**Results for films that contain germanium: surface energy and mean nearest-neighbour distance**

The table lists the surface energy and mean nearest-neighbour distance of 8 films that contain germanium, which I calculated with PET-OMat-S in UPET.

| crystal | crystal structure | film | surface energy (J/m²) | mean nearest-neighbour distance (Å) |
|---|---|---|---|---|
| Ge3SnPb2(100) | I-4m2 | 9.0 Å | 0.513 | 2.76 |
| Pt2SiGe(010) | P2_1/m | 3.7 Å | 0.813 | 2.45 |
| ZrPtGe2(100) | Pmn2_1 | 6.1 Å | 1.133 | 2.65 |
| PdPtGe2(010) | Pmn2_1 | 17.4 Å | 1.161 | 2.51 |
| WGe2(001) | I4/mmm | 8.3 Å | 1.323 | 2.68 |
| Si5Ge2C(100) | I-4 | 7.9 Å | 1.345 | 2.14 |
| Co2SiGe(001) | P2_1 | 9.1 Å | 1.732 | 2.29 |
| Ni3Ge(311) | Cu3Au type | 6.4 Å | 1.992 | 2.39 |

Crystals with a higher surface energy mostly have a smaller mean nearest-neighbour distance. An exception to this tendency: WGe2(001) has a surface energy of 1.323 J/m², above the 0.813 J/m² of Pt2SiGe(010), but its mean nearest-neighbour distance (2.68 Å) is larger than that of Pt2SiGe(010) (2.45 Å). Of all entries, Ge3SnPb2(100) shows the largest mean nearest-neighbour distance, at 2.76 Å, while the smallest mean nearest-neighbour distance belongs to Si5Ge2C(100), at 2.14 Å.